# Calculated values of formation energy and shear modulus for crystals that contain titanium

Calculations with PET-OMAD-S, performed in UPET, yield the formation energy and shear modulus of the 10 crystals that contain titanium listed below. Mean atomic masses are included for reference. They are fixed by the formula and are not calculated quantities.

```
crystal                mean atomic mass (u)  formation energy (eV/atom)  shear modulus (GPa)
Hf2TiB6 (R-3m)                         52.2                      −1.055                217.4
Ti2NbVPdSi3 (Pmmm)                     53.8                      −0.549                 62.1
Ti3TaSi4 (Pm)                          54.6                      −0.791                102.0
Zr2Hf3TiC3N3 (P31m)                    70.3                      −1.308                136.6
TiZnCdSe4 (I-4)                        77.4                      −0.679                 12.7
Ti3PtGe4 (Pm)                          78.7                      −0.544                 39.8
Ti2NbRu3 (Cmmm)                        82.0                      −0.558                 85.5
Ti2TaMo3 (Cmmm)                        94.1                      −0.089                 47.6
TiTaMo2 (Heusler)                     105.2                      −0.112                 34.4
TiPtGe (half-Heusler)                 105.2                      −0.898                 58.2
```

- The formation energy and the shear modulus tend to move in opposite directions across the table.
- A counterexample is provided by Ti2TaMo3 and TiZnCdSe4. The formation energy is −0.089 eV/atom for Ti2TaMo3 and −0.679 eV/atom for TiZnCdSe4, so that of Ti2TaMo3 is higher. The shear modulus is 47.6 GPa for Ti2TaMo3 and 12.7 GPa for TiZnCdSe4, so that of Ti2TaMo3 is higher.
- With respect to the shear modulus, the extremes are Hf2TiB6 at 217.4 GPa and TiZnCdSe4 at 12.7 GPa.